Calculated effective electron masses of crystals that contain germanium

For 6 crystals that contain germanium, the effective electron masses were calculated with PBEsol+U. The program used was SIESTA 5.4.2. The table below shows the results. Before these calculations, the structures had been relaxed with r2SCAN, which is a different method. The mean atomic mass in the table is not a result of the calculations. It follows directly from the chemical formula.

<table>
<tr><th>crystal</th><th>structure</th><th>electron mass (mₑ)</th><th>mean atomic mass (u)</th></tr>
<tr><td>TiSiGe2O8</td><td>Pmmn</td><td>0.8</td><td>29.10</td></tr>
<tr><td>GeCO4</td><td>F-43m</td><td>0.6</td><td>24.77</td></tr>
<tr><td>SiGeO4</td><td>F-43m</td><td>0.6</td><td>27.45</td></tr>
<tr><td>TiSi2Ge4SnO16</td><td>Pmm2</td><td>0.5</td><td>32.05</td></tr>
<tr><td>Hf2GeSnO8</td><td>Cm</td><td>0.5</td><td>56.36</td></tr>
<tr><td>GeSnO4</td><td>F-43m</td><td>0.3</td><td>42.56</td></tr>
</table>

As a rule of thumb for this table, the larger the effective electron mass, the lower the mean atomic mass. Not every pair of crystals follows it. Compare TiSiGe2O8 and GeCO4. TiSiGe2O8 has the larger effective electron mass, 0.8 mₑ against 0.6 mₑ. Its mean atomic mass, however, is higher: 29.10 u against 24.77 u. Split the table in two groups. The 3 crystals that contain tin have a mean effective electron mass of 0.4 mₑ, and all others have a mean of 0.7 mₑ.